Band gap and electron affinity for a set of films with (0001) faces that contain oxygen

Calculations with PBEsol in the unnamed code gave the band gap and electron affinity of 10 films with (0001) faces that contain oxygen, which are listed in the table.

| crystal | crystal structure | film | band gap (eV) | electron affinity (eV) |
|---|---|---|---|---|
| TiNiO3(0001) | R-3 | 9.0 Å | 0.54 | 6.4 |
| LaOF(0001) | R-3m | 6.7 Å | 4.21 | 1.4 |
| In2O3(0001) | R-3c | 9.7 Å | 1.45 | 5.1 |
| Y2O3(0001) | P-3m1 | 17.4 Å | 4.25 | 2.1 |
| MgNiO3(0001) | R-3 | 18.0 Å | 0.68 | 6.4 |
| SiO2(0001) | P3_221 | 5.4 Å | 3.53 | 4.7 |
| Si7Se2O12(0001) | – | 13 Å, Se at the surface | 2.42 | 4.0 |
| LiNbO3(0001) | R-3 | 4.7 Å | 4.09 | 2.6 |
| GeO2(0001) | P3_221 | 7.6 Å | 2.79 | 5.4 |
| MgTiO3(0001) | R-3 | 18.5 Å | 3.60 | 2.3 |

- The largest band gap in the table belonged to Y2O3(0001) (4.25 eV), the smallest to TiNiO3(0001) (0.54 eV).
- Where the band gap was larger, the electron affinity was mostly smaller.
- Not every pair followed it. Y2O3(0001) had a larger band gap than LaOF(0001) (4.25 eV against 4.21 eV), but an electron affinity of 2.1 eV, which was larger than the 1.4 eV of LaOF(0001).